Calculated lattice parameter a, formation energy and density for crystals of space group P3m1 that contain phosphorus

What follows is a table of lattice parameter a, formation energy and density for 10 crystals of space group P3m1 that contain phosphorus, computed with LDA in GPAW 26.7.0.

| crystal | a (Å) | formation energy (eV/atom) | density (g/cm³) |
|---|---|---|---|
| AlB2PN2 | 2.95 | -0.8030 | 3.19 |
| SiGeP2 | 3.53 | -0.0370 | 3.01 |
| Al3Ga3AsP5 | 3.86 | -0.4659 | 3.52 |
| Ga3AsP2 | 3.89 | -0.3552 | 4.61 |
| Al2GaAsP2 | 3.89 | -0.4807 | 3.46 |
| Al3AsP2 | 3.89 | -0.5568 | 2.89 |
| AlGa2InP4 | 3.90 | -0.3738 | 3.97 |
| AlInAsP | 4.03 | -0.3375 | 4.39 |
| In3AsP2 | 4.16 | -0.2172 | 5.24 |
| MgCd2AsP | 4.16 | -0.2267 | 5.84 |

Splitting the table, the 7 crystals that contain arsenic average 3.98 Å in lattice parameter a, and the others 3.46 Å. There is a tendency for density and lattice parameter a to rise together: where the density is higher, the lattice parameter a is usually larger too. Compare AlB2PN2 with Al3AsP2: AlB2PN2 has the higher density, 3.19 g/cm³ against 2.89 g/cm³, while its lattice parameter a of 2.95 Å is smaller than the 3.89 Å of Al3AsP2.